**Tabulated bulk modulus, lattice parameter a and Fermi velocity of crystals of the CsCl type**

The table below lists the bulk modulus, lattice parameter a and Fermi velocity of 13 crystals of the CsCl type, as calculated with optB88-vdW in SIESTA 5.4.2.

| crystal | bulk modulus (GPa) | a (Å) | mean Fermi velocity (×10⁵ m/s) |
|---|---|---|---|
| MgAg | 65.13 | 3.32 | 13.1 |
| AlPt | 173.34 | 3.11 | 10.4 |
| LiMg | 29.64 | 3.43 | 9.3 |
| TiRu | 221.26 | 3.08 | 7.0 |
| NiSn | 123.23 | 3.20 | 6.1 |
| AlRu | 195.06 | 3.02 | 5.3 |
| ZnNi | 171.88 | 2.88 | 4.9 |
| LaAg | 62.32 | 3.80 | 4.5 |
| LaMg | 34.79 | 3.94 | 3.8 |
| MnNi | 151.86 | 2.91 | 3.6 |
| TiNi | 166.85 | 3.00 | 3.4 |
| LaIn | 51.54 | 3.96 | 3.4 |
| LaCd | 53.08 | 3.90 | 3.3 |

A tendency is apparent: where the bulk modulus is higher, the lattice parameter a is usually smaller. One exception is AlPt, compared with MnNi. Although the bulk modulus of AlPt is higher (173.34 GPa against 151.86 GPa), its lattice parameter a (3.11 Å) is larger than that of MnNi (2.91 Å). Another case of this kind is found in TiRu and ZnNi. The bulk modulus of TiRu, 221.26 GPa, is higher than that of ZnNi, 171.88 GPa. Nevertheless, the lattice parameter a of TiRu (3.08 Å) is larger than that of ZnNi (2.88 Å).